Crystals that contain manganese and their calculated formation energy, net spin moment per atom and mean nearest-neighbour distance

For this numerical experiment the formation energy, net spin moment per atom and mean nearest-neighbour distance of 13 crystals that contain manganese were calculated with PBE, using VASP, and the results are collected in the following table.

```
crystal      structure  formation energy (eV/atom)  net moment per atom (μB)  mean nearest-neighbour distance (Å)
Li2NbMn3O8        C2/m                      −2.034                      0.28                               1.9272
MnCoNi2B4           Pm                      −0.352                      0.09                               1.9618
TiMnZn2O6       P4/mmm                      −1.496                      0.31                               2.0038
MnPtP            P-62m                      −0.364                      1.05                               2.3748
MnFe2Co           P3m1                       0.060                      0.38                               2.4170
MnAs              Pnma                      −0.238                      0.00                               2.4359
Mn2Ni4HgGe        R-3m                      −0.075                      1.04                               2.4710
SrMn2Si2          P4mm                      −0.060                      0.88                               2.4960
Mn2Ni9Pt        P4/mmm                      −0.093                      1.06                               2.5279
MnFe2Ni7Pd2       Pmm2                      −0.087                      1.22                               2.5343
Mn2CdFe4Pb        R-3m                       0.454                      1.85                               2.6259
MnCo4Pd2Pt        Pmmm                       0.030                      1.44                               2.6287
Li3Mn2Zn3         P4mm                       0.097                      0.91                               2.6616
```

On the whole, the mean nearest-neighbour distance is larger where the formation energy is higher, even if not every pair of crystals follows this pattern. Not all crystals follow the trend, as MnFe2Co and Mn2Ni9Pt show. The formation energy is higher for MnFe2Co (0.060 eV/atom versus −0.093 eV/atom), but the mean nearest-neighbour distance of MnFe2Co, 2.4170 Å, is smaller than that of Mn2Ni9Pt, 2.5279 Å. In the results for SrMn2Si2 and MnFe2Ni7Pd2, the expected ordering is broken once more, as the mean nearest-neighbour distance of SrMn2Si2, 2.4960 Å, is smaller than the 2.5343 Å of MnFe2Ni7Pd2, even though SrMn2Si2 has the higher formation energy, with −0.060 eV/atom compared with −0.087 eV/atom. For the 3 crystals that contain iron, the mean formation energy is 0.142 eV/atom, and for all other crystals in the table it is −0.458 eV/atom.